For 15 films that contain cadmium, this entry gives minimum direct gap and electron affinity as obtained from LDA calculations in CP2K. Structural relaxation preceded these calculations and was done with PBEsol.

```
crystal,crystal structure,film,minimum direct gap (eV),electron affinity (eV)
Cd2SnO4(010),Pbam,5.0 Å,0.85,5.197
CdSO4(100),Pmn2_1,9.8 Å,3.12,5.178
CdF2(110),fluorite,3.8 Å,3.18,5.167
CdHg2S3(11-20),P3m1,4.2 Å,1.47,4.307
CdHg4Te5(11-20),R3m,9.2 Å,0.85,4.269
Zn3CdHgSe5(100),Imm2,6.2 Å,1.21,4.205
MgCd2AsP(11-20),P3m1,4.2 Å,0.92,4.176
CdPbTe2(11-20),R-3m,4.4 Å,1.34,4.167
MgCd2Se3(100),I-4m2,6.4 Å,1.70,4.135
Zn4CdSe5(11-20),R3m,8.1 Å,1.68,4.075
CdTe(11-20),wurtzite,11.5 Å,1.51,3.965
Cd3HgTe4(010),Cm,6.9 Å,1.69,3.850
NaLaCd4P4(100),P2/m,21.0 Å,0.73,3.805
ZnCd3Se4(11-20),P3m1,4.2 Å,2.30,3.767
Zn3Cd2Se2S3(11-20),R3m,4.0 Å,2.47,3.646
```

In this set the electron affinity is largest for Cd2SnO4(010) (5.197 eV) and smallest for Zn3Cd2Se2S3(11-20) (3.646 eV). Sorting the table by electron affinity does not bring the minimum direct gaps into any clear order. Similar electron affinity does not imply similar minimum direct gap: NaLaCd4P4(100) (3.805 eV, 0.73 eV) and ZnCd3Se4(11-20) (3.767 eV, 2.30 eV) show this.